The rows hold 13 crystals of four elements. Their formation energy and maximum atomic spin moment are calculated values, obtained with PBEsol in Quantum ESPRESSO 7.5. The mean atomic mass was not computed. It is read off the chemical formula.

\begin{tabular}{lrrr}
\hline
crystal & mean atomic mass (u) & formation energy (eV/atom) & max. spin moment of an atom (μB) \\
\hline
MnAgPtPb (P-43m) & 141.3 & 0.1226 & 3.9 \\
Mn2NiPd3Ge3 (Amm2) & 78.4 & -0.2988 & 3.4 \\
MnNi9PdPt (P4mm) & 73.7 & -0.0346 & 3.1 \\
Co2NiSn2S2 (C2/m) & 68.3 & -0.4263 & 0.0 \\
Mn6AlAuC2 (P4/mmm) & 57.8 & -0.1285 & 2.6 \\
Sr2TaRuO6 (P4/mmm) & 55.3 & -2.5421 & 0.6 \\
NaSr3IrO6 (R-3c) & 52.2 & -2.1801 & 0.8 \\
BaSrMn2O6 (P4/mmm) & 43.1 & -2.2948 & 2.4 \\
ZrVN2Cl (I-4m2) & 41.1 & -0.9735 & 1.2 \\
Ga3Fe3N4Cl4 (Imm2) & 41.0 & -0.2941 & 3.1 \\
MgTi4CdO8 (F-43m) & 32.6 & -2.6681 & 0.3 \\
CaMgCr4O8 (F-43m) & 28.6 & -2.2579 & 2.4 \\
MgTi4MnO8 (F-43m) & 28.5 & -2.7470 & 3.5 \\
\hline
\end{tabular}

- The formation energy of MnAgPtPb is the highest here, at 0.1226 eV/atom. That of MgTi4MnO8 is the lowest, at -2.7470 eV/atom.
- Crystals with a higher formation energy tend to have a higher mean atomic mass.
- Ga3Fe3N4Cl4 breaks the tendency. With -0.2941 eV/atom, its formation energy is higher than the -2.5421 eV/atom of Sr2TaRuO6. Its mean atomic mass of 41.0 u is lower than the 55.3 u of Sr2TaRuO6.
- Here too the tendency fails. The formation energy of Mn6AlAuC2 (-0.1285 eV/atom) is higher than that of Mn2NiPd3Ge3 (-0.2988 eV/atom), but the mean atomic mass of Mn6AlAuC2 (57.8 u) is lower than that of Mn2NiPd3Ge3 (78.4 u).
- Of the crystals, 6 contain oxygen. Their mean formation energy is -2.4483 eV/atom, against -0.2905 eV/atom for the others.